This covers 6 crystals of space group I4mm that contain cobalt. The mean nearest-neighbour distance, degree of spin polarisation near the Fermi level and maximum atomic spin moment in the table were all obtained from PBEsol calculations in the unnamed plane-wave code.

| crystal | mean nearest-neighbour distance (Å) | degree of spin polarisation (%) | max. spin moment of an atom (μB) |
|---|---|---|---|
| Fe2CoNi2 | 2.39 | 69 | 2.707 |
| Fe2CoPd2 | 2.52 | 65 | 2.988 |
| FeCoNi | 2.45 | 64 | 2.485 |
| Fe3CoPd3 | 2.53 | 57 | 2.831 |
| Fe2CoPt2 | 2.54 | 48 | 2.936 |
| Mn2Fe2Co | 2.40 | 45 | 2.429 |

Crystals with a larger mean nearest-neighbour distance mostly have a larger maximum atomic spin moment as well, though not in every case. It doesn't hold for FeCoNi and Fe2CoNi2. With 2.45 Å against 2.39 Å, FeCoNi has the larger mean nearest-neighbour distance of the two, yet its maximum atomic spin moment (2.485 μB) is smaller than that of Fe2CoNi2 (2.707 μB). Fe2CoPt2 has the largest mean nearest-neighbour distance in the table (2.54 Å), and Fe2CoNi2 has the smallest mean nearest-neighbour distance (2.39 Å).